**Density of states near the Fermi level and Fermi velocity of elemental crystals**

The following table collects calculated density of states near the Fermi level and Fermi velocity for 16 elemental crystals. We obtain them with LDA in FLEUR MaX-R8.1. The crystal structures come from an earlier relaxation with PBE.

| crystal | structure | DOS within 0.2 eV of the Fermi level (states/eV per atom) | mean Fermi velocity (×10⁵ m/s) |
|---|---|---|---|
| Ag | I4/mmm | 0.28 | 13.81 |
| Cu | fcc | 0.31 | 10.83 |
| S | Pm-3m | 0.47 | 14.72 |
| In | bcc | 0.47 | 14.40 |
| Ge | Pm-3m | 0.49 | 13.86 |
| Se | Pm-3m | 0.51 | 15.74 |
| Te | Pm-3m | 0.58 | 15.50 |
| Ru | hcp | 0.83 | 6.35 |
| Fe | bcc | 1.03 | 3.96 |
| Zr | hcp | 1.07 | 3.20 |
| Mo | fcc | 1.32 | 5.28 |
| Rh | hcp | 1.71 | 3.96 |
| Fe | fcc | 1.78 | 3.50 |
| Pt | fcc | 1.86 | 4.17 |
| Sc | hcp | 2.03 | 2.27 |
| Ni | hcp | 2.10 | 1.90 |

When we move to crystals whose Fermi velocity is higher, the density of states near the Fermi level mostly becomes lower. Se runs against this tendency: its Fermi velocity is higher than that of Ag (15.74 ×10⁵ m/s against 13.81 ×10⁵ m/s), yet its density of states near the Fermi level is higher (0.51 states/eV per atom against 0.28 states/eV per atom). The lowest density of states near the Fermi level belongs to Ag (0.28 states/eV per atom), the highest density of states near the Fermi level to Ni (2.10 states/eV per atom).